Crystals that contain nitrogen: densities of states near the Fermi level

For 10 crystals that contain nitrogen, the densities of states near the Fermi level given here were computed at the PBE level using Quantum ESPRESSO 7.5. Before these calculations, all structures were relaxed with PBEsol. The mean atomic mass column follows from the formula of each crystal and is included for reference.

```
crystal   structure  DOS within 0.2 eV of the Fermi level (states/eV per atom)  mean atomic mass (u)
Ta4NbN5       P-6m2                                                       0.04                  88.7
Hf2NbN3       P-3m1                                                       0.32                  82.0
VW2CN2         Amm2                                                       0.34                  76.4
TaNbCN          R3m                                                       0.30                  75.0
Nb2CN          P3m1                                                       0.68                  53.0
VSnN2          R-3m                                                       0.36                  49.4
Cr3GaN        Pm-3m                                                       0.97                  47.9
HfTi4CN4        R3m                                                       0.37                  43.8
V3N          P6_322                                                       1.12                  41.7
ZrTi2N3      I4/mmm                                                       0.38                  38.2
```

Taken as a whole, the entries with a higher mean atomic mass show a lower density of states near the Fermi level in most cases. A case that does not fit is the comparison of Nb2CN (mean atomic mass 53.0 u, density of states near the Fermi level 0.68 states/eV per atom) with HfTi4CN4 (mean atomic mass 43.8 u, density of states near the Fermi level 0.37 states/eV per atom), where the higher mean atomic mass is accompanied by a higher density of states near the Fermi level. A second departure is seen for Cr3GaN relative to ZrTi2N3: the mean atomic mass of Cr3GaN is higher, 47.9 u versus 38.2 u, whereas its density of states near the Fermi level is higher, 0.97 states/eV per atom versus 0.38 states/eV per atom. The densities of states near the Fermi level range from 0.04 states/eV per atom for Ta4NbN5 to 1.12 states/eV per atom for V3N.